For 11 films with (100) faces, the table gives the minimum direct gap, ionisation energy and electron affinity as calculated with HSE06 using the unnamed plane-wave code. Structural relaxation preceded these calculations and used r2SCAN.

| crystal | crystal structure | film | minimum direct gap (eV) | ionisation energy (eV) | electron affinity (eV) |
|---|---|---|---|---|---|
| Cu2GeTeS2(100) | Imm2 | 7.8 Å | 1.16 | 5.6 | 4.436 |
| KLaTiO4(100) | P4/nmm | 7.6 Å | 4.42 | 5.4 | 1.033 |
| Cu2GeS3(100) | Imm2 | 7.5 Å | 1.02 | 5.9 | 4.847 |
| Ba2Sr2P2O(100) | I4/mmm | 9.6 Å | 1.11 | 2.5 | 1.346 |
| RhP2(100) | P2_1/c | 15.8 Å | 0.54 | 5.5 | 5.199 |
| In2CuAsSe2(100) | I-4m2 | 4.2 Å | 1.42 | 5.4 | 3.974 |
| ZnHg2TeS2(100) | Imm2 | 8.6 Å | 2.03 | 6.1 | 4.043 |
| MgGa2SiN4(100) | I-42m | 6.8 Å | 0.80 | 6.5 | 5.805 |
| Cu2SiTe3(100) | Imm2 | 4.2 Å | 1.51 | 5.2 | 3.712 |
| ZrTiO4(100) | Pmma | 9.7 Å | 4.25 | 7.4 | 3.618 |
| CuSbS2(100) | Pnma | 9.0 Å | 1.32 | 5.6 | 4.582 |

Where the electron affinity is larger, the minimum direct gap is usually smaller. Compared with Ba2Sr2P2O(100), ZnHg2TeS2(100) has the larger electron affinity (4.043 eV against 1.346 eV) and still the larger minimum direct gap (2.03 eV against 1.11 eV).